Density of states near the Fermi level and mean nearest-neighbour distance of films that contain nitrogen

We used the unnamed code with PBE to calculate the density of states near the Fermi level and mean nearest-neighbour distance of 8 films that contain nitrogen. The table shows what came out.

```
crystal           crystal structure                     film  DOS within 0.2 eV of the Fermi level (states/eV per atom)  mean nearest-neighbour distance (Å)
HfTiCN(11-20)                   R3m                    7.9 Å                                                        0.3                                2.104
Ta5Nb2N7(11-20)                   –  10 Å, Nb at the surface                                                        0.4                                2.175
MoN(10-10)                 P6_3/mmc                   12.4 Å                                                        0.5                                2.133
ZrTiN2(11-20)                  R-3m                    7.8 Å                                                        0.5                                2.093
ZrTaN2(11-20)                 P-6m2                    7.7 Å                                                        0.6                                2.123
NbMoN2(11-20)                  P3m1                    7.3 Å                                                        0.6                                2.103
HfTaNb2N4(11-20)               P3m1                    4.5 Å                                                        0.7                                2.036
VRuN(100)                     I-4m2                    4.0 Å                                                        0.9                                1.976
```

When we compare the mean nearest-neighbour distance with the density of states near the Fermi level, we see that a larger mean nearest-neighbour distance usually comes with a lower density of states near the Fermi level. This does not hold for MoN(10-10) and HfTiCN(11-20), though: the mean nearest-neighbour distance of MoN(10-10) is larger (2.133 Å compared with 2.104 Å), yet its density of states near the Fermi level is higher than that of HfTiCN(11-20) (0.5 states/eV per atom compared with 0.3 states/eV per atom). If we only looked at the mean nearest-neighbour distance, HfTiCN(11-20) and NbMoN2(11-20) would seem alike (2.104 Å and 2.103 Å), but the density of states near the Fermi level separates them clearly (0.3 states/eV per atom against 0.6 states/eV per atom). Looking at the density of states near the Fermi level, the two ends are VRuN(100) (0.9 states/eV per atom) and HfTiCN(11-20) (0.3 states/eV per atom).